How crystals of space group P4mm compare: mean nearest-neighbour distance, minimum direct gap and maximum zone-centre phonon frequency without LO shift

The table lists 8 crystals of space group P4mm. For each one it gives the mean nearest-neighbour distance, minimum direct gap and maximum zone-centre phonon frequency without LO shift. All values were calculated with PBE in VASP.

| crystal | mean nearest-neighbour distance (Å) | minimum direct gap (eV) | max. phonon at Γ, no LO shift (cm⁻¹) |
|---|---|---|---|
| Na2TaNbO6 | 2.0684 | 2.527 | 871 |
| RbNbO3 | 2.1034 | 2.614 | 838 |
| Na2Ca2SbAs | 2.9770 | 1.102 | 216 |
| Rb2Mg2BiSb | 3.2443 | 0.707 | 243 |
| YSc2AlN4 | 2.1390 | 0.426 | 656 |
| Ti2SnPbO6 | 1.9774 | 2.176 | 777 |
| PbZrO3 | 2.1499 | 2.688 | 536 |
| SnPbO3 | 2.1621 | 1.717 | 604 |

Sort the crystals by mean nearest-neighbour distance, and the maximum zone-centre phonon frequency without LO shift mostly falls as you go. Not every crystal fits. Na2TaNbO6 has a larger mean nearest-neighbour distance than Ti2SnPbO6, 2.0684 Å against 1.9774 Å. Yet its maximum zone-centre phonon frequency without LO shift is higher, 871 cm⁻¹ against 777 cm⁻¹. At the top for mean nearest-neighbour distance stands Rb2Mg2BiSb, with 3.2443 Å. At the bottom stands Ti2SnPbO6, with 1.9774 Å.